### Table of density, band gap and volume per atom for crystals that contain oxygen

This entry gives the calculated density, band gap and volume per atom for 16 crystals that contain oxygen, obtained with vdW-DF-cx in SIESTA. The mean atomic mass does not come from the calculations. It follows from the formula.

```
crystal             density (g/cm³)  mean atomic mass (u)  band gap (eV)  volume per atom (Å³)
PtO2 (rutile)                  11.4                    76           0.00                 10.99
PtSeO (P3m1)                   10.8                    97           0.00                 14.90
Cu2GeO4 (I4_1/amd)              5.8                    38           0.00                 10.81
SnO (rock salt)                 6.8                    67           0.00                 16.51
CuGeO2 (P4/nmm)                 5.4                    42           0.00                 12.91
ZnO (zinc blende)               5.6                    41           0.81                 12.07
Bi2S2O (P4/nmm)                 7.5                   100           0.87                 22.04
TaNb3N4O4 (Cm)                  5.9                    48           1.73                 13.53
MgIn2O4 (spinel)                5.7                    45           1.79                 13.26
Ta3NbN4O4 (Cm)                  7.8                    63           1.96                 13.48
ScAgO2 (P6_3/mmc)               5.6                    46           2.15                 13.71
ZrTiO4 (I-4m2)                  4.4                    34           2.18                 12.88
YAgW2O8 (C2/m)                  7.6                    58           2.82                 12.64
LiLaSO (P4/nmm)                 4.6                    48           3.16                 17.41
Li2ZrO3 (C2/c)                  4.2                    26           3.78                 10.18
HfO2 (I4_1/amd)                 8.3                    70           4.37                 13.99
```

No crystal here exceeds PtO2 in density (11.4 g/cm³), and none falls below Li2ZrO3 (4.2 g/cm³). The density and the mean atomic mass mostly rise together: a higher density usually comes with a higher mean atomic mass. Compared with LiLaSO, Cu2GeO4 has a higher density (5.8 g/cm³ against 4.6 g/cm³) and still a mean atomic mass that is lower (38 u against 48 u). More room per atom makes LiLaSO less dense than Cu2GeO4: the volume per atom is 17.41 Å³ for LiLaSO and 10.81 Å³ for Cu2GeO4, which more than offsets the heavier atoms of LiLaSO. Likewise, HfO2 has a higher density than Bi2S2O (8.3 g/cm³ against 7.5 g/cm³) and still a lower mean atomic mass (70 u against 100 u). The volume per atom explains why Bi2S2O is less dense than HfO2 despite its heavier atoms. It is 22.04 Å³ for Bi2S2O and 13.99 Å³ for HfO2. The density hardly differs between Bi2S2O and YAgW2O8, at 7.5 g/cm³ and 7.6 g/cm³, while the mean atomic mass differs clearly, at 100 u and 58 u.